## Table of change in volume per atom and distance to the site's neighbours for point defects in crystals that contain oxygen

Quantum ESPRESSO calculations at the PBEsol level gave the change in volume per atom and distance to the site's neighbours of the 10 point defects in crystals that contain oxygen listed here.

```
crystal  crystal structure                                            defect  change in volume (%)  mean distance to neighbours (Å)
LiNbO2            P6_3/mmc                                            25% Ti                  -1.5                            2.060
ReO3             ReO3 type                                          11.1% Ta                   1.2                            1.949
TiZnO3                 R3c                                            25% Al                  -1.5                            1.934
WMoO6                 P4mm  4.17% P, +1.5% biaxial strain in the (001) plane                   8.5                            2.379
ZrHf3O8               Pmm2                        Si-doped, cell of 24 atoms                  -1.0                            1.688
ZrGeO4                F222    25% P, +1.5% biaxial strain in the (110) plane                  10.0                            2.615
MnSO4                 Cmcm                                           4.17% N                  -1.9                            1.553
W3MoO12                 P4                                           4.17% F                   2.3                            2.025
ZnO            zinc blende                                          6.25% Cl                   4.1                            2.397
Ti4Cu2O              F-43m                        Li-doped, cell of 28 atoms                   0.2                            2.449
```

ZrGeO4 with 25% P has the largest change in volume per atom in the table (10.0 %), and MnSO4 with 4.17% N has the smallest (-1.9 %). The distance to the site's neighbours tends to be larger where the change in volume per atom is larger. ReO3 with 11.1% Ta runs against this: its change in volume per atom is larger than that of LiNbO2 with 25% Ti (1.2 % against -1.5 %), but its distance to the site's neighbours is smaller (1.949 Å against 2.060 Å). The tendency also fails for WMoO6 with 4.17% P and Li-doped Ti4Cu2O. Although the change in volume per atom of WMoO6 with 4.17% P is larger (8.5 % against 0.2 %), its distance to the site's neighbours is smaller (2.379 Å against 2.449 Å for Li-doped Ti4Cu2O).